# Results for single layers: mean nearest-neighbour distance, in-plane Young's modulus and band gap

The table lists mean nearest-neighbour distance, in-plane Young's modulus and band gap for 8 single layers. All values were calculated with r2SCAN in GPAW.

```
crystal	mean nearest-neighbour distance (Å)	in-plane Young's modulus (N/m)	band gap (eV)
PbI2	3.2554	14.6	2.92
CdCl2	2.6454	28.3	4.67
ReSeS	2.4266	45.5	0.00
NbS2Br2	2.3984	49.5	1.88
ZnSnS2	2.4207	64.5	1.96
PdS2	2.1740	65.9	1.38
AlGa2In3Se3S3	2.4848	67.6	2.39
Re2SeS3	2.4012	91.5	0.00
```

The mean nearest-neighbour distance and the band gap tend to go together. A larger mean nearest-neighbour distance usually comes with a larger band gap. Compare ReSeS and NbS2Br2. The mean nearest-neighbour distance is larger for ReSeS (2.4266 Å) than for NbS2Br2 (2.3984 Å). The band gap is smaller for ReSeS (0.00 eV) than for NbS2Br2 (1.88 eV).

Averaged over the 3 crystals that contain selenium, the band gap is 0.80 eV. For the others it is 2.56 eV. The mean nearest-neighbour distance of ReSeS (2.4266 Å) is close to that of NbS2Br2 (2.3984 Å). The band gap, though, is 0.00 eV for ReSeS and 1.88 eV for NbS2Br2.